### Calculated outward shift of the neighbours, defect formation energy, maximum shift of a host atom and density of states near the Fermi level of point defects in crystals that contain platinum

For each of 12 point defects in crystals that contain platinum, the workflow calculated the outward shift of the neighbours, defect formation energy, maximum shift of a host atom and density of states near the Fermi level with r2SCAN, using the unnamed code. The results are collected in the following table.

```
crystal      crystal structure                                                               defect  mean outward shift of neighbours (Å)  defect formation energy (eV)  max. shift of a host atom (Å)  DOS within 0.4 eV of the Fermi level (states/eV per atom)
Zr2PtIr3Si4              P-4m2                                  Ir-on-Zr antisite, cell of 40 atoms                                   0.0                           3.9                          0.148                                                      0.384
BaPtP                    P2_13                                          P vacancy, cell of 23 atoms                                   0.4                           2.8                          0.415                                                      0.388
CoNiPtSi3                  R3m                                         Pt vacancy, cell of 23 atoms                                   0.0                           1.9                          0.063                                                      0.474
Pt8Si5Ge3                   Pm                           Pt vacancy (site 1 of 6), cell of 31 atoms                                  −0.1                           1.7                          0.283                                                      0.257
PtSi                      Pnma  Pt vacancy, −2% biaxial strain in the (001) plane, cell of 31 atoms                                  −0.1                           1.3                          0.228                                                      0.234
Al7AgPt5Ru2                R3m                           Ru vacancy (site 1 of 2), cell of 44 atoms                                   0.0                           1.2                          0.459                                                      0.521
NiPtMo                    Imm2                                  Mo-on-Ni antisite, cell of 27 atoms                                   0.0                           1.1                          0.053                                                      0.687
NiPd2PtSi4                  Pm                           Si vacancy (site 3 of 4), cell of 31 atoms                                   0.0                           1.1                          0.120                                                      0.253
PdPt                    P4/mmm                                         Pd vacancy, cell of 31 atoms                                  −0.1                           0.9                          0.100                                                      1.398
MnPt8                   I4/mmm         Mn-on-Pt antisite (next to 1 Mn and 11 Pt), cell of 27 atoms                                   0.0                           0.7                          0.058                                                      0.961
PtRu2                     Immm                                  Ru-on-Pt antisite, cell of 27 atoms                                   0.0                           0.2                          0.045                                                      0.877
Pt2W                      Immm                                   Pt-on-W antisite, cell of 27 atoms                                   0.0                          −0.1                          0.042                                                      0.579
```

The two properties tend to move together: where the maximum shift of a host atom is larger, the defect formation energy is usually higher too. A counterexample appears with the Ru vacancy in Al7AgPt5Ru2 and the Ir-on-Zr antisite in Zr2PtIr3Si4: with 0.459 Å against 0.148 Å, the Ru vacancy in Al7AgPt5Ru2 has the larger maximum shift of a host atom, and still its defect formation energy is lower, at 1.2 eV compared with 3.9 eV. Looking at the defect formation energy column, the Ir-on-Zr antisite in Zr2PtIr3Si4 stands at the top with 3.9 eV, whereas the Pt-on-W antisite in Pt2W, at −0.1 eV, has the lowest defect formation energy of the table.

All defects are treated as neutral, with energies given for atoms exchanged with the pure elements.